We look at the electron affinity, ionisation energy, surface energy and mean nearest-neighbour distance of 15 films that contain nitrogen. The numbers are calculated, not measured. The method is LDA, and the program is GPAW 26.7.0.

| crystal | crystal structure | film | electron affinity (eV) | ionisation energy (eV) | surface energy (J/m²) | mean nearest-neighbour distance (Å) |
|---|---|---|---|---|---|---|
| SrHfN2(11-20) | R-3m | 8.2 Å | 2.45 | 2.83 | 1.944 | 2.224 |
| YN(001) | rock salt | 9.6 Å | 3.33 | 3.44 | 1.240 | 2.305 |
| Sc2InN3(110) | I4/mmm | 6.7 Å | 3.00 | 4.36 | 1.274 | 2.178 |
| B6AsP2N3(10-10) | P31m | 13.0 Å | 4.26 | 4.42 | -0.062 | 1.641 |
| AlInSbN(11-20) | R3m | 3.8 Å | 3.86 | 5.46 | 0.378 | 2.055 |
| InAlN2(110) | I-42d | 6.6 Å | 4.49 | 5.53 | 2.096 | 1.886 |
| ZnGeN2(100) | Pna2_1 | 8.1 Å | 4.64 | 5.76 | 1.967 | 1.826 |
| AlN(10-10) | wurtzite | 10.7 Å | 3.17 | 5.90 | 2.480 | 1.830 |
| Al2PN(11-20) | P3m1 | 3.4 Å | 3.32 | 5.95 | 0.580 | 1.900 |
| CuPN2(110) | I-42d | 9.3 Å | 4.32 | 5.99 | 1.959 | 1.706 |
| Si2GeN4(010) | P2_1/m | 7.4 Å | 5.02 | 6.04 | 2.849 | 1.703 |
| Ge2SiN4(010) | P2_1/m | 7.5 Å | 5.18 | 6.13 | 2.596 | 1.738 |
| Ge3N4(0001) | P6_3/m | 7.7 Å | 5.31 | 6.18 | 2.420 | 1.796 |
| NaCNO(11-20) | R3m | 6.9 Å | 1.91 | 6.46 | 0.295 | 1.467 |
| SiGeN2O(010) | Cc | 11.2 Å | 4.43 | 6.87 | 2.083 | 1.686 |

The largest mean nearest-neighbour distance in the table is that of YN(001). The smallest is that of NaCNO(11-20). Look at the mean nearest-neighbour distance and the ionisation energy side by side. Where the mean nearest-neighbour distance is larger, the ionisation energy is mostly lower. Al2PN(11-20) and B6AsP2N3(10-10) do not fit the tendency. Al2PN(11-20) has a larger mean nearest-neighbour distance (1.900 Å, against 1.641 Å for B6AsP2N3(10-10)). Its ionisation energy is higher all the same (5.95 eV, against 4.42 eV).